**Table of band gaps for crystals of three elements**

We ran HSE06@PBE calculations in GPAW 26.7.0 on 9 crystals of three elements, and the table shows the resulting band gaps. These calculations start from structures that had already been relaxed with rVV10. Note on the columns: the mean atomic mass follows from the formula alone and does not depend on the calculations.

```
crystal,mean atomic mass (u),band gap (eV)
ZnPb2F6 (I4/mmm),66,5.83
AuHO2 (Pmn2_1),57,2.75
Na2ReCl6 (R-3),49,2.71
GeSnI4 (P2/m),116,2.31
Tl2ICl (Amm2),143,2.18
Au2ReCl6 (R-3),88,1.81
SrSnO2 (Cmc2_1),60,1.61
ZnSiSe3 (Cm),66,1.18
CdZnS2 (P-6m2),60,0.99
```

In this table the band gap and the mean atomic mass show no clear relation to each other. Of all the crystals in the table, ZnPb2F6 has the largest band gap at 5.83 eV, while CdZnS2 has the smallest at 0.99 eV.